Minimum direct gap, surface energy and ionisation energy for a set of films that contain gallium

The table below lists minimum direct gap, surface energy and ionisation energy for 7 films that contain gallium, all calculated at the PBE level with Quantum ESPRESSO.

```
crystal          crystal structure    film  minimum direct gap (eV)  surface energy (J/m²)  ionisation energy (eV)
MgScGaO4(11-20)                R3m   5.0 Å                     3.03                   1.21                    5.66
Ga3AsP2(11-20)                P3m1   3.9 Å                     1.95                   0.51                    5.47
Al2GaP3(010)                  Imm2  11.7 Å                     1.82                   0.93                    5.55
AlGaInAs3(010)                  Cm   4.2 Å                     1.77                   0.44                    5.30
GaIn2As2P(100)               I-4m2   4.2 Å                     1.32                   0.41                    5.14
GaAlSb2(11-20)                 R3m   8.8 Å                     1.02                   0.49                    4.70
GaInN2(11-20)                  R3m   6.8 Å                     1.02                   1.24                    5.36
```

Looking across the table, ionisation energy and surface energy tend to rise together, although the trend is not strict. For Al2GaP3(010) and GaInN2(11-20), things go the other way: Al2GaP3(010) leads in ionisation energy with 5.55 eV against 5.36 eV, but its surface energy is lower, at 0.93 J/m² compared with 1.24 J/m². Averaged over the 3 crystals that contain arsenic, the surface energy is 0.45 J/m², compared with 0.97 J/m² for all others.